### Calculated distance to the site's neighbours and change in volume per atom for point defects in crystals that contain zinc

Calculated distance to the site's neighbours and change in volume per atom of 8 point defects in crystals that contain zinc. Method LDA, program SIESTA.

```
crystal,crystal structure,defect,mean distance to neighbours (Å),change in volume (%)
ZnS,P6_3mc,25% Sb,2.77,9.860
ZnCdTe2,P-4m2,25% Bi,3.02,4.990
Zn3CdSe2S2,P3m1,16.7% In,2.71,4.885
Zn3Cd2Te5,I-4m2,10% I,2.88,2.818
Mg3Zn4O7,Cm,14.3% N,1.99,0.702
ZnO,wurtzite,12.5% N,1.92,-0.045
ZnGaInTe4,I-4,"Li-doped, cell of 35 atoms",2.70,-0.493
CdZnS2,Cmc2_1,"12.5% Sb, −2% biaxial strain in the (10-10) plane",2.69,-0.493
```

Distance to the site's neighbours ranges from 1.92 Å for ZnO with 12.5% N to 3.02 Å for ZnCdTe2 with 25% Bi. Distance to the site's neighbours and change in volume per atom tend to rise together in this table. For Li-doped ZnGaInTe4 the distance to the site's neighbours is larger than for Mg3Zn4O7 with 14.3% N (2.70 Å, 1.99 Å), but the change in volume per atom is smaller (−0.493 %, 0.702 %). Despite close distance to the site's neighbours values of 2.71 Å and 2.69 Å, Zn3CdSe2S2 with 16.7% In and CdZnS2 with 12.5% Sb differ clearly in change in volume per atom: 4.885 % and −0.493 %.